Values of electron affinity, surface energy and ionisation energy are given for 11 films with (11-20) faces that contain carbon. All were obtained from r2SCAN calculations performed with GPAW.

```
crystal            crystal structure    film  electron affinity (eV)  surface energy (J/m²)  ionisation energy (eV)
LiBC(11-20)                 P6_3/mmc   4.1 Å                   3.491                   3.10                   3.972
Rb2PtC2(11-20)                 P-3m1   5.5 Å                   0.323                   0.27                   1.068
Si3Ge2SnC2(11-20)               P3m1   7.2 Å                   4.479                   0.87                   4.955
NaCNO(11-20)                     R3m   8.6 Å                   1.261                   0.27                   6.378
TaSiC2(11-20)                    R3m   6.4 Å                   4.024                   1.94                   4.346
Si3C(11-20)                     P3m1   6.7 Å                   4.477                   0.75                   4.847
Na2PdC2(11-20)                 P-3m1   6.7 Å                   3.275                   0.51                   3.991
BaMgC2O6(11-20)                 R-3m  10.1 Å                   2.410                   0.91                   6.857
ZrSiC2(11-20)                    R3m   4.9 Å                   3.553                   1.72                   3.614
WSiC2(11-20)                     R3m   6.2 Å                   4.553                   2.05                   4.741
Ge5C(11-20)                     P3m1   7.5 Å                   4.542                   0.77                   4.707
```

In this table the ionisation energy and the electron affinity show no clear relation. Of the crystals listed, BaMgC2O6(11-20) has the highest ionisation energy (6.857 eV) and Rb2PtC2(11-20) the lowest (1.068 eV).